This table presents the mean nearest-neighbour distance and work function of 12 films with (0001) faces that contain tin. The values were computed with PBEsol using the unnamed code.

```
crystal          crystal structure                     film  mean nearest-neighbour distance (Å)  work function (eV)
Fe6SiSn(0001)                    –   8 Å, Si at the surface                                 2.46               4.685
Mn3Fe3Sn2(0001)                  –   8 Å, Fe at the surface                                 2.49               4.727
Mn3Ni3Sn2(0001)                  –   8 Å, Ni at the surface                                 2.52               4.676
Ti3Mn3Sn2(0001)                  –   8 Å, Ti at the surface                                 2.53               4.365
InCu2Sn2(0001)                   –  13 Å, In at the surface                                 2.61               4.023
Cu2Sn3(0001)              P6_3/mmc                   12.6 Å                                 2.62               4.181
Mg2PtSn(0001)             P6_3/mmc                    8.4 Å                                 2.71               2.641
Al2Sn(0001)                 P6_222                   13.0 Å                                 2.87               4.033
Mg3Ag3Sn2(0001)                  –  10 Å, Ag at the surface                                 2.87               4.468
Ge3Sn2Pb3(0001)                  –  11 Å, Ge at the surface                                 2.96               4.456
Mg3Cd3Sn2(0001)                  –  10 Å, Cd at the surface                                 3.11               4.002
Mg3Sn(0001)               P6_3/mmc                    7.7 Å                                 3.14               3.659
```

- As a rule, those crystals whose work function is larger have a mean nearest-neighbour distance that is smaller.
- Not every pair follows the trend. Ge3Sn2Pb3(0001), whose work function is larger than that of InCu2Sn2(0001) (4.456 eV versus 4.023 eV), has a mean nearest-neighbour distance of 2.96 Å, which is larger than the 2.61 Å found for InCu2Sn2(0001).
- Among the crystals in the table, Mn3Fe3Sn2(0001) has the largest work function, at 4.727 eV, while Mg2PtSn(0001) has the smallest, at 2.641 eV.